# Results for crystals of four elements: band gap, net spin moment per atom and mean nearest-neighbour distance

The table below covers 7 crystals of four elements. Its columns give the band gap, net spin moment per atom and mean nearest-neighbour distance. None of these values was measured. They come from r2SCAN calculations in the unnamed code.

```
crystal	band gap (eV)	net moment per atom (μB)	mean nearest-neighbour distance (Å)
Ba2Al3FeO8 (P3)	2.82	0.4	1.913
La2TiInO6 (R-3)	0.64	0.1	2.117
Ba2GaOsO6 (Fm-3m)	0.79	0.3	2.157
Ba2TlRuO6 (Fm-3m)	0.26	0.3	2.180
Ca3TiAs2C (P-6m2)	0.00	0.0	2.628
RbKCuBr4 (I-4m2)	0.74	0.1	2.694
LaGdPt2Bi2 (P-4m2)	0.00	1.2	2.950
```

The largest mean nearest-neighbour distance belongs to LaGdPt2Bi2 (2.950 Å). The smallest mean nearest-neighbour distance belongs to Ba2Al3FeO8 (1.913 Å). Compare the mean nearest-neighbour distance with the band gap. On the whole, a larger mean nearest-neighbour distance comes with a smaller band gap. The tendency does not always hold. For RbKCuBr4 the mean nearest-neighbour distance is 2.694 Å, for Ba2TlRuO6 it is 2.180 Å. The band gap of RbKCuBr4 is 0.74 eV, which is larger than the 0.26 eV of Ba2TlRuO6.